This entry records calculated density, volume per atom and estimated Vickers hardness for 6 crystals of two elements. All values were obtained with MEAM as implemented in LAMMPS.

```
crystal,structure,density (g/cm³),volume per atom (Å³),estimated Vickers hardness (GPa)
Si7C,P-43m,2.461,17.6,9.9
Si5C3,P-43m,2.860,12.8,12.9
SiC,zinc blende,3.214,10.4,19.8
SiC,wurtzite,3.217,10.3,22.0
AlN,wurtzite,3.260,10.4,10.6
AlN,zinc blende,3.273,10.4,10.1
```

The highest estimated Vickers hardness in the table belongs to SiC (wurtzite), at 22.0 GPa. The lowest belongs to Si7C, at 9.9 GPa. A larger volume per atom generally goes together with a lower estimated Vickers hardness in this table. Si5C3 and AlN (zinc blende) run against this tendency. Si5C3 has the larger volume per atom of the two (12.8 Å³ against 10.4 Å³), yet its estimated Vickers hardness is higher (12.9 GPa against 10.1 GPa).